**Calculated densities of states near the Fermi level for crystals that contain cadmium**

This page collects 9 crystals that contain cadmium together with their densities of states near the Fermi level, which we calculated with PBE using GPAW. The crystal structures used here had been relaxed beforehand with PBEsol. While the other values are calculated, the mean atomic mass is read off from the composition given by the formula.

```
crystal            DOS within 0.2 eV of the Fermi level (states/eV per atom)  mean atomic mass (u)
Cd3Ag3Sn2 (Pmm2)                                                        0.32                112.28
Cd3PdN (Pm-3m)                                                          0.43                 91.53
Cd3Pt3Ge2 (Pmm2)                                                        0.34                133.47
Cd3Ni4Ge3 (P2/m)                                                        0.35                 78.99
CdNi3C (Pm-3m)                                                          0.81                 60.10
AlCd2Ni (Pm)                                                            0.42                 77.62
Sc2CdAuGe2 (Pmm2)                                                       0.50                 90.76
LiCd7 (P-6m2)                                                           0.28                 99.23
Ga2Cd3Pt3 (Pmm2)                                                        0.32                132.74
```

Crystals with a higher density of states near the Fermi level mostly have a lower mean atomic mass, although the trend is not strict. One exception to this is Cd3Pt3Ge2, which has a higher density of states near the Fermi level than LiCd7 (0.34 states/eV per atom against 0.28 states/eV per atom), yet its mean atomic mass of 133.47 u is higher than the 99.23 u of LiCd7. Looking at the density of states near the Fermi level, the values span from 0.28 states/eV per atom for LiCd7 to 0.81 states/eV per atom for CdNi3C. For the 3 crystals that contain nickel, the density of states near the Fermi level averages 0.53 states/eV per atom, whereas the other crystals come to 0.36 states/eV per atom on average.